The table below lists the mean nearest-neighbour distance, band gap, ionisation energy and surface energy of 19 films that contain indium, calculated with r2SCAN+rVV10 in the unnamed plane-wave code.

```
crystal            crystal structure    film  mean nearest-neighbour distance (Å)  band gap (eV)  ionisation energy (eV)  surface energy (J/m²)
ScIn2Cu3O6(010)                 C2/m   9.8 Å                                1.888          0.839                   4.373                    1.2
InAgS2(100)                   Pna2_1  10.5 Å                                2.436          1.175                   5.933                    0.5
InTlS2(100)                   I4/mcm  15.5 Å                                2.686          1.311                   6.015                    0.3
In6SbAs2P3(10-10)               P31m  19.2 Å                                2.576          0.872                   5.019                    0.6
AlInO3(10-10)               P6_3/mmc   5.6 Å                                1.886          2.126                   6.255                    1.2
In3SbAsP(100)                   Imm2   8.7 Å                                2.615          0.907                   4.906                    0.6
ScInO3(0001)                     R-3   4.7 Å                                2.008          2.588                   5.528                    1.6
ScInN2(110)                   P4/mmm   9.1 Å                                2.223          0.388                   3.912                    1.3
In2O3(11-20)                    R-3c   8.3 Å                                2.088          1.133                   6.865                    1.7
YScInN3(110)                    I4mm   9.4 Å                                2.245          1.222                   3.816                    1.2
YSc2In2N5(010)                  Imm2   4.6 Å                                2.242          1.346                   4.049                    1.2
ScAl2InO6(010)                P2_1/c   7.7 Å                                1.811          2.202                   6.051                    1.5
InCuO2(11-20)               P6_3/mmc   6.7 Å                                1.889          0.540                   4.659                    1.2
AlInCu2O4(10-10)               P-3m1  13.5 Å                                1.883          0.609                   4.836                    0.7
GaInAs2(11-20)                  P3m1  10.4 Å                                2.498          1.290                   5.265                    0.6
InGaZnO4(11-20)                  R3m   8.4 Å                                1.937          1.877                   6.247                    1.4
AlGaIn3P5(010)                    Cm   4.0 Å                                2.355          2.193                   5.785                    0.8
TaInO4(001)                     P2/c   7.8 Å                                1.929          3.215                   6.905                    1.8
LiInSe2(010)                  Pna2_1  17.1 Å                                2.529          2.236                   6.298                    0.5
```

Among these crystals, InTlS2(100) has the largest mean nearest-neighbour distance, at 2.686 Å, and ScAl2InO6(010) the smallest, at 1.811 Å. Taken as a whole, the table shows a tendency for the surface energy to be lower in crystals whose mean nearest-neighbour distance is larger. For ScInN2(110) (mean nearest-neighbour distance 2.223 Å, surface energy 1.3 J/m²) and AlInCu2O4(10-10) (mean nearest-neighbour distance 1.883 Å, surface energy 0.7 J/m²), the tendency fails: the larger mean nearest-neighbour distance belongs to ScInN2(110), yet its surface energy is higher. A further case of this kind is In2O3(11-20) compared with AlInO3(10-10). Although In2O3(11-20) has the larger mean nearest-neighbour distance of the two, at 2.088 Å against 1.886 Å, its surface energy is higher, at 1.7 J/m² against 1.2 J/m².